## Crystals that contain cadmium: volume per atom and band gap

For 17 crystals that contain cadmium, we calculated the volume per atom and band gap with vdW-DF-cx in SIESTA 5.4.2, and the results are gathered in the table below. The mean atomic mass is simply worked out from the formula, so it is not a result of the calculations. Calculations of this kind do not tell us whether all of these crystals can actually be made. Some of them exist only on paper.

| crystal | structure | volume per atom (Å³) | band gap (eV) | mean atomic mass (u) |
|---|---|---|---|---|
| CdAgHCO3 | P-6m2 | 12.0 | 1.630 | 40.2 |
| CdF2 | fluorite | 13.0 | 3.048 | 50.1 |
| CaCd3F8 | Pm-3m | 13.1 | 3.636 | 44.1 |
| Ca3CdF8 | Pm-3m | 13.4 | 5.125 | 32.1 |
| RbCdHCO3 | P-6m2 | 14.2 | 1.098 | 37.0 |
| CsCdHCO3 | P-6m2 | 15.5 | 0.837 | 43.8 |
| CdZnS2 | Cm | 22.4 | 1.543 | 60.5 |
| CdGeP2 | I-42d | 23.0 | 0.647 | 61.7 |
| CdHgS2 | Cm | 25.7 | 0.348 | 94.3 |
| Cd2HgS3 | I-4m2 | 25.7 | 0.613 | 86.9 |
| ZnCd2Te3 | P-3m1 | 26.3 | 0.000 | 112.2 |
| Cd2SeS | R3m | 26.5 | 0.745 | 84.0 |
| CdPbAsCl | P3m1 | 26.8 | 0.000 | 107.5 |
| Cd2SeS | P3m1 | 27.2 | 0.795 | 84.0 |
| MgCdSe2 | R3m | 27.9 | 1.282 | 73.7 |
| Cd6TeSe2S3 | P31m | 28.1 | 0.593 | 88.0 |
| Cd2HgTe3 | I-4m2 | 35.5 | 0.188 | 134.7 |

Among these crystals, Cd2HgTe3 has the largest volume per atom, at 35.5 Å³, and CdAgHCO3 the smallest volume per atom, at 12.0 Å³. Crystals with a higher mean atomic mass mostly have a larger volume per atom as well, although this is a tendency rather than a strict rule. Compare CdHgS2 with MgCdSe2. Although the mean atomic mass of CdHgS2 (94.3 u) is higher than that of MgCdSe2 (73.7 u), the volume per atom of CdHgS2 (25.7 Å³) is smaller than that of MgCdSe2 (27.9 Å³). CdF2 and RbCdHCO3 form a further exception. The mean atomic mass of CdF2 is higher (50.1 u against 37.0 u for RbCdHCO3), while the volume per atom of CdF2 is smaller, with 13.0 Å³ against 14.2 Å³. For the 3 crystals that contain fluorine, the mean volume per atom comes to 13.2 Å³. The remaining crystals average 24.1 Å³.